# Table of surface energy and mean nearest-neighbour distance for films that contain gold

This table contains 11 films that contain gold together with their surface energy and mean nearest-neighbour distance. None of the values were taken from elsewhere, since I calculated all of them with PBE in GPAW 26.7.0.

| crystal | crystal structure | film | surface energy (J/m²) | mean nearest-neighbour distance (Å) |
|---|---|---|---|---|
| KAu2(10-10) | P6_3/mmc | 15.0 Å | 0.3 | 3.04 |
| InAu(110) | P4/mmm | 8.0 Å | 0.3 | 2.98 |
| CdAu3(111) | Cu3Au type | 7.3 Å | 0.6 | 2.97 |
| InAu3(100) | Pmmn | 4.8 Å | 0.6 | 2.96 |
| In4Au(110) | Ccce | 8.6 Å | 0.5 | 2.83 |
| In8CuAu(010) | C222 | 12.2 Å | 0.4 | 2.79 |
| InAgAu3(11-20) | P3m1 | 6.9 Å | 0.7 | 2.78 |
| Li4Mg2GaAu(11-20) | R3m | 9.2 Å | 0.7 | 2.74 |
| AlGaAu(110) | half-Heusler | 4.3 Å | 0.8 | 2.65 |
| Cu3Au(111) | Cu3Au type | 10.9 Å | 1.1 | 2.64 |
| Au2S3(010) | Fdd2 | 3.6 Å | 0.5 | 2.32 |

The mean nearest-neighbour distance ranges from 2.32 Å for Au2S3(010) to 3.04 Å for KAu2(10-10). In general I found that a higher surface energy goes together with a smaller mean nearest-neighbour distance, but not in every case. I noticed at least one case that does not fit. With 0.7 J/m², the surface energy of InAgAu3(11-20) is higher than the 0.5 J/m² of Au2S3(010), but the mean nearest-neighbour distance of InAgAu3(11-20) is larger, at 2.78 Å against 2.32 Å.